**Crystals of space group P4/mmm that contain ruthenium: calculated formation energy and transverse speed of sound**

Calculations with MACE-MPA-0 in MACE were carried out for 16 crystals of space group P4/mmm that contain ruthenium, and the resulting formation energy and transverse speed of sound are collected below.

```
crystal     formation energy (eV/atom)  transverse speed of sound (km/s)
AlRuBi2O6                        -1.51                             2.349
Sc3AuRu2                         -0.70                             2.554
CoRuMo2                           0.07                             3.058
CoRu7                             0.14                             4.025
Nb2FeRu                          -0.14                             2.141
Sr3Zr2RuO9                       -2.86                             3.813
Nb2CuRu                          -0.03                             2.302
NbCo2Ru                          -0.13                             3.037
TiRu2Ge                          -0.56                             3.379
TaCoRu2                          -0.19                             2.944
NbAl2Ru3                         -0.60                             3.697
Sr2HfRuO6                        -2.71                             3.395
TaAlRu2                          -0.67                             3.393
NbAlRu2                          -0.57                             3.631
HfRu2Ge                          -0.56                             2.825
Ta2FeRu                          -0.26                             2.140
```

Of the crystals listed, CoRu7 has the highest formation energy, at 0.14 eV/atom, and Sr3Zr2RuO9 the lowest, at -2.86 eV/atom. No consistent tendency linking the formation energy to the transverse speed of sound is observed in the table. Averaged over the 3 crystals that contain oxygen, the formation energy is -2.36 eV/atom. For the remaining crystals the average is -0.32 eV/atom.